## Calculated transverse speed of sound, Poisson's ratio, shear modulus and formation energy of crystals that contain bromine

Here we present transverse speed of sound, Poisson's ratio, shear modulus and formation energy for 11 crystals that contain bromine, all calculated with PET-OMAD-S in UPET.

| crystal | transverse speed of sound (km/s) | Poisson's ratio | shear modulus (GPa) | formation energy (eV/atom) |
|---|---|---|---|---|
| Ba3SrBr2N2 (Pm) | 1.975 | 0.281 | 20.4 | −1.33 |
| Sn2Pb2P2BrCl (P2/m) | 1.634 | 0.324 | 17.2 | −0.38 |
| MgSn2Br6 (P-31m) | 1.570 | 0.346 | 11.0 | −1.07 |
| Cs2InAgBr3Cl3 (Cmmm) | 1.527 | 0.300 | 10.5 | −1.31 |
| Cu4BrCl3 (P-43m) | 1.481 | 0.419 | 10.4 | −0.38 |
| RbAg3Br4 (Pm-3m) | 1.302 | 0.373 | 9.6 | −0.59 |
| Cs2CdPbBr6 (P4/mmm) | 1.384 | 0.323 | 9.2 | −1.37 |
| Cs2Cu2Br3Cl3 (Fmm2) | 1.428 | 0.261 | 9.1 | −1.14 |
| Rb3AgBr4 (Pm-3m) | 1.438 | 0.330 | 8.3 | −1.36 |
| CsPbBr3 (cubic perovskite) | 1.247 | 0.336 | 7.4 | −1.39 |
| Cs2BrCl (P-3m1) | 1.255 | 0.307 | 5.7 | −1.95 |

Cs2InAgBr3Cl3 and Cu4BrCl3 have nearly the same shear modulus (10.5 GPa and 10.4 GPa) but clearly different formation energies (−1.31 eV/atom and −0.38 eV/atom). Crystals with a higher shear modulus tend to have a higher formation energy as well. Ba3SrBr2N2 and Cu4BrCl3 go against this trend: Ba3SrBr2N2 has the higher shear modulus of the two (20.4 GPa against 10.4 GPa), yet its formation energy is lower (−1.33 eV/atom against −0.38 eV/atom). On average, the formation energy is −1.43 eV/atom for the 5 crystals that contain caesium and −0.85 eV/atom for the others.